A table of mean nearest-neighbour distance, shear modulus and band gap for crystals that contain tellurium

We begin with a table of 12 crystals that contain tellurium and their mean nearest-neighbour distance, shear modulus and band gap. The values come from calculations with PBE, carried out in VASP. The mean atomic mass follows from the formula alone, so it is not among the calculated results. Calculations with PBE usually give band gaps that are smaller than measured.

```
crystal	structure	mean nearest-neighbour distance (Å)	shear modulus (GPa)	band gap (eV)	mean atomic mass (u)
Si2TeS3	C2	2.22	15.7	2.2	47
Be2Cd2Te3Se	R3m	2.48	21.9	0.8	88
Zn4CdTe4S	Imm2	2.57	21.4	0.9	92
Bi2TeO2	I4/mmm	2.58	32.0	0.0	116
Cd4TeS3	P-43m	2.62	15.8	0.7	84
Mg2Cd2TeSe3	Pmm2	2.65	14.7	1.0	80
ZnCd2Te2Se	P3m1	2.67	16.1	0.4	104
Mg3CdTe2Se2	Cmm2	2.68	14.2	1.5	75
Zn3CdTe4	P3m1	2.70	18.8	0.8	102
Na4MgTe2Br2	I4/mmm	2.87	13.9	0.5	59
SrLi3ScTe4	P-43m	2.89	6.7	2.0	74
SrMgTeSe	R3m	2.98	20.9	1.8	80
```

The shear modulus of Bi2TeO2, 32.0 GPa, is the highest in the table, while that of SrLi3ScTe4, 6.7 GPa, is the lowest. If we compare the mean atomic mass with the shear modulus, we see a general tendency for a higher mean atomic mass to come with a higher shear modulus. The tendency is not without exceptions. Compare ZnCd2Te2Se with Be2Cd2Te3Se: the mean atomic mass of ZnCd2Te2Se, 104 u, is higher than the 88 u of Be2Cd2Te3Se, and yet the shear modulus of ZnCd2Te2Se, 16.1 GPa, is lower than that of Be2Cd2Te3Se, 21.9 GPa. Likewise, Mg3CdTe2Se2 has a higher mean atomic mass than Si2TeS3 (75 u and 47 u), and still its shear modulus is lower, at 14.2 GPa for Mg3CdTe2Se2 and 15.7 GPa for Si2TeS3.